**Densities of states near the Fermi level for a set of crystals that contain nickel**

We report calculated densities of states near the Fermi level for 9 crystals that contain nickel. Calculations used PW91 in FLEUR. Input structures were relaxed with PBE in a separate step. Mean atomic masses are derived from the formulae and do not result from the calculations.

| crystal | mean atomic mass (u) | DOS within 0.2 eV of the Fermi level (states/eV per atom) |
|---|---|---|
| NiPtGe2 (P2_1/m) | 100 | 0.38 |
| Co2Ni2Si3Ge (Pm) | 49 | 0.39 |
| NiRu2 (CdI2 type) | 87 | 1.43 |
| TiNi (CsCl type) | 53 | 1.41 |
| CoNiSi4 (P4/mmm) | 38 | 0.20 |
| In3NiAg (P3m1) | 102 | 0.29 |
| Ni2IrSi6 (P-3m1) | 53 | 0.28 |
| MnNiO2 (I4_1/amd) | 36 | 0.61 |
| NiPdPt2Si4 (Pm) | 83 | 0.30 |

The density of states near the Fermi level ranges from 0.20 states/eV per atom for CoNiSi4 to 1.43 states/eV per atom for NiRu2. Mean atomic mass and density of states near the Fermi level show no systematic correlation here.